Calculations with PBEsol in VASP gave the formation energy, density of states near the Fermi level and band gap of 12 crystals that contain scandium. The table below shows the results. With PBEsol, calculated band gaps usually fall below measured values.

```
crystal,structure,formation energy (eV/atom),DOS within 0.2 eV of the Fermi level (states/eV per atom),band gap (eV)
Sc2Hf3C4O,R3m,-1.292,0.18,0.00
Sc2GaC,P6_3/mmc,-0.558,0.68,0.00
ScTaAl2As2,F222,-0.454,0.44,0.00
ScTaCO,P-6m2,-1.571,0.15,0.00
ScAlSiO,R-3m,-1.458,0.13,0.00
Rb2ScTlCl6,P4/mmm,-1.719,0.15,0.00
ScNbC2,R-3m,-0.691,0.16,0.00
ScTiO3,R3c,-3.289,0.40,0.00
La3Sc,Imm2,0.067,1.70,0.00
Sc2Ni2Sn,P4/mbm,-0.647,0.66,0.00
Sc2GeSe,R-3m,-1.298,0.25,0.00
ScRuP,P-62m,-1.248,0.32,0.00
```

The formation energy of La3Sc is 0.067 eV/atom. This is the highest value in the table. The formation energy of ScTiO3 is the lowest, at -3.289 eV/atom. Most crystals with a higher density of states near the Fermi level also show a higher formation energy. ScTiO3 and ScNbC2 are an exception. ScTiO3 has the higher density of states near the Fermi level (0.40 states/eV per atom against 0.16 states/eV per atom). Yet its formation energy is lower, at -3.289 eV/atom against -0.691 eV/atom. The 4 crystals that contain oxygen have a mean formation energy of -1.903 eV/atom. The others have a mean of -0.819 eV/atom.